Calculations with PET-OMAD-S, run in UPET 0.3.1, supplied the lattice parameter b and lattice parameter a of the 7 crystals of space group C222 that contain gold collected in the table below. The mean atomic mass shown alongside follows from the formula alone and is not a calculated result.

```
crystal  b (Å)  mean atomic mass (u)  a (Å)
In8CdAu  11.45                   123   6.61
AuPdSn8  11.52                   125   6.49
AgAuSn8  11.73                   125   6.52
AuPdPb8  12.13                   196   6.79
AuSn8Sb  12.17                   127   6.54
CdAuPb8  12.19                   197   6.92
AuPdSb8  12.22                   128   6.42
```

- The largest lattice parameter b in the table belongs to AuPdSb8, at 12.22 Å, while In8CdAu sits at the other end with 11.45 Å.
- There is a general trend linking the two properties. Crystals whose lattice parameter b is larger mostly have a mean atomic mass that is higher too.
- The trend does not always hold. AuSn8Sb has a larger lattice parameter b than AuPdPb8 (12.17 Å against 12.13 Å), yet its mean atomic mass is lower: 127 u compared with 196 u.
- Close as AuSn8Sb and CdAuPb8 are in lattice parameter b (12.17 Å and 12.19 Å), they stand well apart in mean atomic mass: 127 u for AuSn8Sb, 197 u for CdAuPb8.